## Crystals that contain zinc: band gaps

For this exercise I calculated the band gaps of 6 crystals that contain zinc with PBEsol+U, running Elk, and collected the results in the table below. For the structures themselves I relied on a prior relaxation with PBEsol. The mean atomic mass column is taken from the formula, not from the calculations.

| crystal | structure | band gap (eV) | mean atomic mass (u) |
|---|---|---|---|
| CdZnS2 | P3m1 | 1.45 | 60.5 |
| ZnO | rock salt | 1.45 | 40.7 |
| ZnTe | zinc blende | 1.46 | 96.5 |
| ZnTe | P6_3mc | 1.47 | 96.5 |
| ZnSe | zinc blende | 1.50 | 72.2 |
| ZnS | P6_3mc | 2.44 | 48.7 |

Sorting the table by mean atomic mass does not bring the band gap values into any recognizable order.